The numbers in this table are calculated, not measured: density, effective hole mass and lattice parameter a for 6 crystals of space group P3m1 that contain antimony, from PBEsol+D3(BJ) runs in GPAW. The mean atomic mass is not a calculated result. It follows directly from the formula.

```
crystal	density (g/cm³)	mean atomic mass (u)	hole mass (mₑ)	a (Å)
AlGa2Sb3	5.28	88.62	0.08	4.29
GaAlSb2	5.06	85.06	0.12	4.28
Al3Sb2As	4.21	66.56	0.20	4.20
Al3SbAsP	3.66	51.43	0.25	4.04
GaBSbP	5.20	58.32	0.24	3.72
B3SbAsP	5.17	43.35	0.27	3.40
```

Mean atomic mass and lattice parameter a tend to go up together here: where the mean atomic mass is higher, the lattice parameter a is mostly larger as well. Not every pair follows it. For GaBSbP the mean atomic mass is 58.32 u and for Al3SbAsP it is 51.43 u, but the lattice parameter a of GaBSbP (3.72 Å) is smaller than that of Al3SbAsP (4.04 Å). AlGa2Sb3 comes out with the largest lattice parameter a, 4.29 Å. The smallest lattice parameter a belongs to B3SbAsP, at 3.40 Å.